### Results for crystals that contain zirconium: bulk modulus and Young's modulus

The following 9 crystals that contain zirconium were calculated with SevenNet-l3i5 in SevenNet, and the table gives their bulk modulus and Young's modulus. Unlike the other columns, the mean atomic mass is obtained from the formula and not computed.

| crystal | structure | bulk modulus (GPa) | mean atomic mass (u) | Young's modulus (GPa) |
|---|---|---|---|---|
| ZrHfNb2VN5 | Imm2 | 261.21 | 57.7 | 202 |
| ZrHf3C4 | Pm-3m | 236.80 | 84.3 | 406 |
| ZrHfSiGeO8 | I-4 | 220.42 | 41.5 | 229 |
| Zr2SiGeO8 | I-4 | 215.10 | 34.3 | 217 |
| Zr2CoNi3Si4 | C222 | 184.91 | 53.0 | 156 |
| ZrCo3 | Cu3Au type | 179.86 | 67.0 | 118 |
| ZrO2 | C2/m | 155.01 | 41.1 | 118 |
| Zr3Cu2Pd2Si2 | Amm2 | 142.19 | 74.4 | 120 |
| ZrTiSi3Ge | C2 | 112.51 | 49.3 | 159 |

Crystals with a higher Young's modulus tend to have a higher bulk modulus as well, though not in every case. The tendency does not hold for ZrTiSi3Ge compared with ZrCo3. With a higher Young's modulus (159 GPa, against 118 GPa for ZrCo3), ZrTiSi3Ge has a lower bulk modulus, 112.51 GPa against 179.86 GPa. A further exception is ZrHfSiGeO8. Its Young's modulus is higher than that of ZrHfNb2VN5 (229 GPa against 202 GPa), yet its bulk modulus is lower (220.42 GPa against 261.21 GPa). Splitting the table by whether the crystals contain hafnium gives mean Young's moduli of 279 GPa for those 3 crystals and 148 GPa for the others. Zr2CoNi3Si4 and ZrTiSi3Ge have nearly the same Young's modulus (156 GPa and 159 GPa) but clearly different bulk moduli (184.91 GPa and 112.51 GPa).